Using HSE06 in VASP 6.6.1, we calculated the minimum direct gaps of 14 crystals of space group P4/mmm, and the results are listed below. For the record, PBEsol was used to relax the crystal structures before these values were calculated. Mean atomic mass needs no calculation of the crystal. It is fixed by the formula.

| crystal | minimum direct gap (eV) | mean atomic mass (u) |
|---|---|---|
| BaSrAsCl | 0.165 | 84 |
| Sr2ScBiO6 | 1.090 | 53 |
| ScPb2BiO6 | 1.114 | 76 |
| ScNbSn2O6 | 1.919 | 47 |
| Rb2CdPbI6 | 2.167 | 125 |
| ScNbPb2O6 | 2.361 | 65 |
| Ba2TiPbO6 | 2.476 | 63 |
| ScTaPb2O6 | 3.119 | 74 |
| BaTi2PbO6 | 3.144 | 54 |
| LiInCl2 | 3.328 | 48 |
| HfSnPb2O6 | 3.631 | 81 |
| Mg3ZnO4 | 5.312 | 25 |
| BaSrHf2O6 | 5.497 | 68 |
| CsRbF2 | 8.107 | 64 |

At the top end of the minimum direct gap range sits CsRbF2 with 8.107 eV, and at the bottom end sits BaSrAsCl with 0.165 eV. Knowing the mean atomic mass of a crystal in this set tells you little about its minimum direct gap.